### Crystals that contain phosphorus: density, band gap and mean nearest-neighbour distance

We look at 11 crystals that contain phosphorus. Their density, band gap and mean nearest-neighbour distance were calculated with r2SCAN+rVV10. The code was VASP 6.6.1. The mean atomic mass is not a calculated result. It follows from the formula.

```json
[
  {"crystal": "GaBP2", "structure": "P-4m2", "mean atomic mass (u)": 35.62, "density (g/cm³)": 3.803, "band gap (eV)": 0.6, "mean nearest-neighbour distance (Å)": 2.1089},
  {"crystal": "In4AsPN2", "structure": "P-42m", "mean atomic mass (u)": 74.15, "density (g/cm³)": 5.975, "band gap (eV)": 0.0, "mean nearest-neighbour distance (Å)": 2.3119},
  {"crystal": "AlPSe3", "structure": "R-3", "mean atomic mass (u)": 58.97, "density (g/cm³)": 4.366, "band gap (eV)": 0.0, "mean nearest-neighbour distance (Å)": 2.3941},
  {"crystal": "Al2GaB3P3N3", "structure": "P-62m", "mean atomic mass (u)": 24.25, "density (g/cm³)": 2.691, "band gap (eV)": 0.5, "mean nearest-neighbour distance (Å)": 1.8230},
  {"crystal": "InB2P3", "structure": "Fmm2", "mean atomic mass (u)": 38.23, "density (g/cm³)": 3.314, "band gap (eV)": 0.0, "mean nearest-neighbour distance (Å)": 1.9568},
  {"crystal": "InBPN", "structure": "P-6m2", "mean atomic mass (u)": 42.65, "density (g/cm³)": 4.081, "band gap (eV)": 0.0, "mean nearest-neighbour distance (Å)": 1.9671},
  {"crystal": "In3As2P", "structure": "I-4m2", "mean atomic mass (u)": 87.55, "density (g/cm³)": 5.333, "band gap (eV)": 0.4, "mean nearest-neighbour distance (Å)": 2.5973},
  {"crystal": "B2PN", "structure": "C2/m", "mean atomic mass (u)": 16.65, "density (g/cm³)": 2.237, "band gap (eV)": 0.8, "mean nearest-neighbour distance (Å)": 1.5576},
  {"crystal": "GaP", "structure": "zinc blende", "mean atomic mass (u)": 50.35, "density (g/cm³)": 4.170, "band gap (eV)": 1.8, "mean nearest-neighbour distance (Å)": 2.3526},
  {"crystal": "Al2GaInAs2P2", "structure": "Cm", "mean atomic mass (u)": 56.29, "density (g/cm³)": 4.120, "band gap (eV)": 1.3, "mean nearest-neighbour distance (Å)": 2.4249},
  {"crystal": "GaIn3P4", "structure": "P-43m", "mean atomic mass (u)": 67.26, "density (g/cm³)": 4.646, "band gap (eV)": 1.3, "mean nearest-neighbour distance (Å)": 2.4444}
]
```

In4AsPN2 has the highest density, at 5.975 g/cm³. B2PN has the lowest, at 2.237 g/cm³. Density and mean atomic mass tend to go together. Where the density is higher, the mean atomic mass is usually higher too. GaBP2 and InB2P3 are one exception. The density of GaBP2 is higher (3.803 g/cm³ against 3.314 g/cm³). But its mean atomic mass is lower (35.62 u against 38.23 u). InB2P3 has the heavier atoms, yet it is the less dense of the two. Its atoms simply need more room, with 19.152 Å³ each against 15.552 Å³ in GaBP2. Since density is mean atomic mass over volume per atom, nothing else is needed to explain it.